### Sheets that contain sulfur: work function and density of states near the Fermi level

Below are work function and density of states near the Fermi level of 6 sheets that contain sulfur, calculated with revPBE using Quantum ESPRESSO. Geometries come from an earlier relaxation with PBE.

```
crystal	work function (eV)	DOS within 0.2 eV of the Fermi level (states/eV per atom)
TaNbS4	5.9	0.8
VWS4	5.8	0.5
NbVS4	5.8	0.5
NbWS4	5.8	0.4
TaWS4	5.7	0.4
NbRuS4	5.0	0.3
```

TaNbS4 tops the table in work function with 5.9 eV, while NbRuS4 sits at the bottom with 5.0 eV. The density of states near the Fermi level and the work function tend to move together: higher density of states near the Fermi level, larger work function.